Calculated densities of states near the Fermi level of crystals that contain nickel

The table below lists the densities of states near the Fermi level of 7 crystals that contain nickel, calculated with WC in Elk 10.4.9. Before these calculations, all structures had been relaxed with PBEsol. The mean atomic mass column is taken from the formula rather than from the calculations.

```
crystal         structure  mean atomic mass (u)  DOS within 0.2 eV of the Fermi level (states/eV per atom)
NiMo3          Cu3Au type                    87                                                       0.81
NiSe             P4_2/mmc                    69                                                       0.39
KNi2Se2            I4/mmm                    63                                                       1.08
Ni3Si          Cu3Au type                    51                                                       0.55
NiSi                 Pnma                    43                                                       0.26
Ti3NiS6               R-3                    39                                                       0.36
CaNiH3   cubic perovskite                    20                                                       0.17
```

The density of states near the Fermi level ranges from 0.17 states/eV per atom for CaNiH3 to 1.08 states/eV per atom for KNi2Se2. Sorting the table by mean atomic mass shows the density of states near the Fermi level generally increasing as well, with some exceptions. The tendency does not hold for NiMo3 and KNi2Se2. The mean atomic mass is 87 u for NiMo3 and 63 u for KNi2Se2, while the density of states near the Fermi level is 0.81 states/eV per atom and 1.08 states/eV per atom respectively, so the density of states near the Fermi level of NiMo3 is lower.